Listed below are 18 films that contain tellurium. Their minimum direct gap, electron affinity and ionisation energy were calculated in SIESTA with PBE. Structures were relaxed beforehand with PBEsol.

```
crystal             crystal structure    film  minimum direct gap (eV)  electron affinity (eV)  ionisation energy (eV)
MgTe(10-10)                  wurtzite   4.0 Å                     3.16                    2.60                    5.74
Zn5TeSe2S2(11-20)                 R3m   7.9 Å                     2.35                    3.10                    5.45
ZnCdTe2(11-20)                    R3m   4.4 Å                     2.53                    2.76                    5.29
Zn5TeSe3S(010)                   Imm2   4.0 Å                     2.44                    2.76                    5.20
Cd3HgTe3Se(11-20)                 R3m   9.1 Å                     1.41                    3.78                    5.19
Cd5Te4Se(010)                     R3m   6.8 Å                     1.72                    3.47                    5.19
Zn5Te2S3(100)                      C2   8.9 Å                     1.44                    3.77                    5.18
MgHg2Te2S(100)                   Imm2   4.5 Å                     1.44                    3.72                    5.16
AlCuTe2(11-20)                   P3m1   4.2 Å                     1.88                    3.23                    5.11
MgHg4Te5(100)                   I-4m2   9.2 Å                     1.14                    3.95                    5.09
BaHfTe3(100)                     Pnma  12.0 Å                     0.62                    4.36                    4.95
HfGeTe4(110)                   Cmc2_1   3.8 Å                     1.23                    3.74                    4.92
Ge4Te2SeS(010)                     Cm   8.0 Å                     0.78                    3.97                    4.63
Cd2Pb3Te4Se(11-20)               R-3m   6.6 Å                     0.29                    4.21                    4.44
Pb3Te2Se(001)                    Immm  20.1 Å                     0.35                    4.26                    4.43
SrTe(110)                   rock salt  14.0 Å                     1.86                    1.99                    3.81
BaTe(110)                   rock salt  14.7 Å                     1.84                    1.76                    3.55
Pb2TeSe(010)                   Pmc2_1  15.0 Å                     0.75                    3.16                    3.54
```

MgTe(10-10) has the largest minimum direct gap (3.16 eV), and Cd2Pb3Te4Se(11-20) has the smallest minimum direct gap (0.29 eV). Minimum direct gap tends to fall as electron affinity rises in this table. For Zn5Te2S3(100) the electron affinity is larger than for Pb2TeSe(010) (3.77 eV, 3.16 eV), but the minimum direct gap is larger (1.44 eV, 0.75 eV). A further exception: although the electron affinity of ZnCdTe2(11-20) (2.76 eV) is larger than that of BaTe(110) (1.76 eV), the minimum direct gap of ZnCdTe2(11-20) (2.53 eV) is larger than that of BaTe(110) (1.84 eV). The 3 crystals that contain lead have a mean minimum direct gap of 0.46 eV, the others 1.72 eV.